## Crystals that contain lithium: Fermi velocity and density of states near the Fermi level

Below are the Fermi velocity and density of states near the Fermi level of 16 crystals that contain lithium. They were calculated with FLEUR, using PBE. All structures used here had been relaxed beforehand with PBEsol. The mean atomic mass required no calculation. It was determined from the formula of each crystal.

```
crystal    structure  mean Fermi velocity (×10⁵ m/s)  mean atomic mass (u)  DOS within 0.2 eV of the Fermi level (states/eV per atom)
Li2InPt        F-43m                             8.8                 80.95                                                       0.35
LiGa2Rh      Heusler                             8.4                 62.32                                                       0.37
LiGa2Pt      Heusler                            10.8                 85.37                                                       0.22
Li2AuGe        F-43m                             9.8                 70.87                                                       0.26
CaLiAlAg       F-43m                             4.6                 45.47                                                       0.56
LiTi2         I4/mmm                             3.0                 34.22                                                       0.77
Li3As     Cu3Au type                             4.8                 23.94                                                       0.46
LiPb       CsCl type                            14.0                107.07                                                       0.34
Li3Hg     Cu3Au type                             8.3                 55.35                                                       0.37
Li3Au          Fm-3m                             7.1                 54.45                                                       0.33
LiCd       CsCl type                            11.2                 59.67                                                       0.31
Li2AuSn        F-43m                            10.6                 82.39                                                       0.25
Li3Sb         P4/mmm                             5.6                 35.65                                                       0.46
Li2InPd        F-43m                             8.9                 58.78                                                       0.37
Li3In         I4/mmm                             7.0                 33.91                                                       0.38
Li2PtSb        F-43m                             8.3                 82.68                                                       0.30
```

As a tendency, the mean atomic mass was lower for crystals with a higher density of states near the Fermi level. One exception was LiGa2Rh: its density of states near the Fermi level was higher than that of Li3Au (0.37 states/eV per atom against 0.33 states/eV per atom), yet its mean atomic mass was higher (62.32 u against 54.45 u). LiPb also departed from the tendency when compared with Li2AuGe. Its density of states near the Fermi level was higher (0.34 states/eV per atom against 0.26 states/eV per atom), but its mean atomic mass was higher (107.07 u against 70.87 u).